# Calculated maximum zone-centre phonon frequency without LO shift and band gap for crystals of space group P3m1

Here are 12 crystals of space group P3m1. The columns show maximum zone-centre phonon frequency without LO shift and band gap. These are calculated values. The method is PBE, and the program is the unnamed code. The mean atomic mass is not a calculated result. It follows from the formula.

<table>
<tr><th>crystal</th><th>max. phonon at Γ, no LO shift (cm⁻¹)</th><th>band gap (eV)</th><th>mean atomic mass (u)</th></tr>
<tr><td>MgZrSeC</td><td>759.6</td><td>0.997</td><td>51.63</td></tr>
<tr><td>ZrCdSeC</td><td>734.2</td><td>0.933</td><td>73.65</td></tr>
<tr><td>ZrZnSeC</td><td>719.1</td><td>0.630</td><td>61.90</td></tr>
<tr><td>CaTiSO2</td><td>622.5</td><td>1.346</td><td>30.40</td></tr>
<tr><td>GaIn2As2N</td><td>557.2</td><td>0.000</td><td>77.20</td></tr>
<tr><td>GaIn2Sb2N</td><td>473.7</td><td>0.000</td><td>92.81</td></tr>
<tr><td>Ge2Pb3C</td><td>425.9</td><td>0.000</td><td>129.81</td></tr>
<tr><td>Si2SnPb5</td><td>407.5</td><td>0.000</td><td>151.36</td></tr>
<tr><td>YAlP2</td><td>392.7</td><td>1.343</td><td>44.46</td></tr>
<tr><td>Ga5InAsP5</td><td>368.1</td><td>0.723</td><td>57.77</td></tr>
<tr><td>In4SbP3</td><td>303.6</td><td>0.000</td><td>84.25</td></tr>
<tr><td>MgPbSe2</td><td>254.1</td><td>1.071</td><td>97.36</td></tr>
</table>

There is an inverse trend here. Where the mean atomic mass is higher, the band gap is mostly smaller. Not every pair fits. MgPbSe2 has the higher mean atomic mass, 97.36 u compared with 61.90 u for ZrZnSeC. Its band gap, 1.071 eV, is larger than the 0.630 eV of ZrZnSeC. Consider the crystals that contain indium. There are 4 of them. On average their band gap is 0.181 eV, against 0.790 eV for the others.